Values of shear modulus and bulk modulus are given for 13 crystals that contain zirconium. They were obtained from MACE-MPA-0+D3(BJ) calculations run in MACE 0.3.16.

| crystal | shear modulus (GPa) | bulk modulus (GPa) |
|---|---|---|
| ZrSi2GeO8 (P2/m) | 144.75 | 249.30 |
| ZrHfTiGeO8 (I-4) | 83.40 | 225.08 |
| Zr2TiSiO8 (I-4m2) | 73.25 | 203.18 |
| Sr2ZrTiO6 (P4/m) | 99.37 | 163.51 |
| Ba3Zr2SnO9 (P4/mmm) | 86.79 | 148.51 |
| Mg4ZrSnO8 (P2/m) | 79.29 | 142.32 |
| KLaZr2O6 (Pmm2) | 68.89 | 142.30 |
| BaSrZrTiO6 (Pmm2) | 78.48 | 136.01 |
| Y2ZrHgO6 (P2_1/c) | 41.71 | 72.21 |
| ZrSnS4 (P2/m) | 24.42 | 47.16 |
| ZrBrN (Pmmn) | 28.01 | 45.37 |
| Zr2SeS3 (Cm) | 23.22 | 39.57 |
| ZrSe2 (CdI2 type) | 23.36 | 30.15 |

The table shows a broad positive relation between bulk modulus and shear modulus: a higher bulk modulus usually accompanies a higher shear modulus. Counter to this, ZrHfTiGeO8 combines a higher bulk modulus than Sr2ZrTiO6 (225.08 GPa against 163.51 GPa) with a lower shear modulus (83.40 GPa against 99.37 GPa).

Comparison of Zr2TiSiO8 with Ba3Zr2SnO9 gives a further exception. For bulk modulus, Zr2TiSiO8 gives 203.18 GPa and Ba3Zr2SnO9 gives 148.51 GPa, so Zr2TiSiO8 has the higher bulk modulus. For shear modulus, Zr2TiSiO8 gives 73.25 GPa and Ba3Zr2SnO9 gives 86.79 GPa, so the shear modulus of Zr2TiSiO8 is lower. ZrSi2GeO8 has the highest shear modulus in the table, 144.75 GPa. The lowest is that of Zr2SeS3, 23.22 GPa.